The following table lists 8 point defects in crystals that contain caesium together with their maximum atomic spin moment and maximum gap near the Fermi level, values that were obtained from PBE calculations carried out in CP2K. The crystal structures used in these calculations had previously been relaxed with r2SCAN.

| crystal | crystal structure | defect | max. spin moment of an atom (μB) | max. gap near the Fermi level (eV) |
|---|---|---|---|---|
| CsAuO | I4/mmm | 25% F | 0.3 | 0.842 |
| Cs4AgAu3O4 | Fmm2 | Pb-doped, cell of 36 atoms | 0.7 | 0.999 |
| Cs2ReCl6 | Fm-3m | Cs vacancy, cell of 35 atoms | 2.3 | 1.042 |
| Cs2PtC2 | P-3m1 | Cs vacancy, cell of 29 atoms | 0.1 | 1.317 |
| CsLi3S2 | P-3m1 | As-doped, cell of 36 atoms | 0.9 | 1.723 |
| Cs2MnTe2 | C2/c | Rb-doped, cell of 30 atoms | 4.5 | 1.859 |
| CsRbKCrF6 | F-43m | Cs-on-Rb antisite, cell of 40 atoms | 3.0 | 2.674 |
| CsCl | rock salt | Cl vacancy, cell of 31 atoms | 0.2 | 4.091 |

The largest maximum gap near the Fermi level in the table is found for the Cl vacancy in CsCl, namely 4.091 eV, and the smallest for CsAuO with 25% F, namely 0.842 eV. The maximum atomic spin moment offers little guidance as to the maximum gap near the Fermi level here, since the two show no clear connection across the table.